## Calculated longitudinal speed of sound, density, transverse speed of sound and Poisson's ratio of crystals of space group Pm that contain nitrogen

Below are 7 crystals of space group Pm that contain nitrogen. For each one the longitudinal speed of sound, density, transverse speed of sound and Poisson's ratio were calculated with PET-OMat-S, using UPET.

```
crystal,longitudinal speed of sound (km/s),density (g/cm³),transverse speed of sound (km/s),Poisson's ratio
Zr2Hf4C5N,6.559,10.683,4.0,0.21
ZrHf3Ti2N6,6.580,10.027,3.7,0.26
TaNb3PN3,7.266,8.960,4.2,0.25
TaNb3P2N2,6.433,8.291,3.5,0.29
V3Bi3N8,3.587,6.472,1.8,0.33
AlIn2AsN4,5.428,5.517,2.7,0.33
Si5GeP2N6,8.704,3.154,4.7,0.29
```

Of all the crystals, Zr2Hf4C5N has the highest density. It is 10.683 g/cm³. At the other end stands Si5GeP2N6, with 3.154 g/cm³. Crystals with a higher density mostly have a lower Poisson's ratio. Not every pair follows the trend. Take V3Bi3N8 and Si5GeP2N6, with a density of 6.472 g/cm³ and 3.154 g/cm³. The Poisson's ratio values are 0.33 and 0.29. So the Poisson's ratio of V3Bi3N8 is higher, against the trend.